The following table lists 13 crystals of space group F-43m together with their density, maximum zone-centre phonon frequency without LO shift and minimum optical phonon frequency, values that were obtained from PET-MAD-S 1.6 calculations carried out in UPET. The column of mean atomic masses stands apart from the rest, as these values follow from the formula rather than from the calculations.

```
crystal      density (g/cm³)  max. phonon at Γ, no LO shift (cm⁻¹)  min. optical phonon at Γ (cm⁻¹)  mean atomic mass (u)
MgZrTlIr              11.456                                 259.4                            108.4                128.03
LuYMgOs                9.314                                 274.1                             94.4                119.60
GaW4Se8                8.913                                 305.5                             79.9                110.53
MgZrInIr               9.725                                 282.6                            122.5                105.64
InCuAgPd              10.204                                 171.3                            116.0                 98.16
Mg2TlCd                6.452                                 186.7                             72.1                 91.35
Cu2AgSb                8.900                                 124.8                             44.5                 89.18
CsRbTlBiCl6            3.807                                 272.8                            -61.5                 84.44
Li2AuSn                8.047                                 341.9                            112.1                 82.39
Li2GaAu                7.896                                 393.1                            126.7                 70.14
KZn2Ga                 4.619                                 206.2                             54.9                 59.90
InBTeF4                5.112                                1046.9                             36.8                 47.03
CaHfMoO6               5.551                                 958.2                           -181.3                 45.61
```

Within this set, MgZrTlIr has the highest density, at 11.456 g/cm³, whereas CsRbTlBiCl6 has the lowest density, at 3.807 g/cm³. The mean atomic mass and the density broadly move together in this set, so that crystals with a higher mean atomic mass mostly show a higher density as well. CsRbTlBiCl6 runs against this tendency: its mean atomic mass of 84.44 u is higher than that of CaHfMoO6 (45.61 u), yet its density, 3.807 g/cm³, is lower than the 5.551 g/cm³ found for CaHfMoO6. The volume per atom of CsRbTlBiCl6, 36.83 Å³, exceeds that of CaHfMoO6, 13.65 Å³, by enough to make CsRbTlBiCl6 the less dense crystal, even though its atoms are heavier on average. Likewise, LuYMgOs has a higher mean atomic mass than InCuAgPd, with 119.60 u as opposed to 98.16 u, but its density is lower: 9.314 g/cm³ for LuYMgOs and 10.204 g/cm³ for InCuAgPd. That LuYMgOs is less dense than InCuAgPd even though its atoms are heavier is explained by the room they occupy: 21.32 Å³ per atom in LuYMgOs, compared with 15.98 Å³ in InCuAgPd. Averaging the density separately gives 9.237 g/cm³ for the 4 crystals that contain magnesium and 7.005 g/cm³ for the rest of the table.

Imaginary phonon frequencies appear in the table as negative numbers. Their occurrence signals that the structure in this particular form is not stable. Calculations of this kind cannot show whether all of these crystals can actually be made, and some of them exist only on paper.